**Crystals of space group R-3: static permittivity, birefringence and band gap**

Here are 16 crystals of space group R-3, each with its static permittivity, birefringence and band gap as calculated by r2SCAN. The calculations were run in the unnamed code.

```
crystal    static relative permittivity  birefringence, extraordinary less ordinary index  band gap (eV)
TeSO6                              19.4                                            0.1948          1.964
CdSiO3                             11.6                                            0.1168          3.103
La2MgTiO6                          44.9                                           -0.0634          3.698
C                                   7.2                                           -0.0546          3.729
La2MgSiO6                          24.6                                           -0.0173          4.452
HfZnO3                             19.7                                           -0.1209          4.607
TiZnF6                              8.6                                            0.0153          4.630
Sc3GaO6                            16.4                                           -0.0983          4.845
LiTaO3                             19.3                                           -0.3238          5.000
SrHfO3                             12.5                                           -0.0892          5.215
Na2MgC2O6                           6.7                                           -0.1487          5.281
Al3GaO6                             9.8                                           -0.0734          5.734
RbSbF6                              4.9                                            0.0120          6.274
ZrZnF6                              7.3                                            0.0080          6.643
ScInF6                              6.4                                            0.0105          6.910
MgHfF6                              5.2                                            0.0000          8.370
```

There is a general tendency in the table for a higher static permittivity to go along with a smaller band gap. One exception is LiTaO3. Its static permittivity of 19.3 is higher than the 7.2 of C, but its band gap, at 5.000 eV, is larger than that of C, at 3.729 eV. The tendency does not hold for HfZnO3 and CdSiO3 either. Here HfZnO3 is the crystal with the higher static permittivity, 19.7 as opposed to 11.6, while its band gap (4.607 eV) is larger than that of CdSiO3 (3.103 eV). TeSO6 and LiTaO3 are a near match in static permittivity (19.4 and 19.3) but not in band gap, which is 1.964 eV for TeSO6 and 5.000 eV for LiTaO3. On average, the static permittivity is 18.5 for the 10 crystals that contain oxygen and 6.6 for the remaining ones.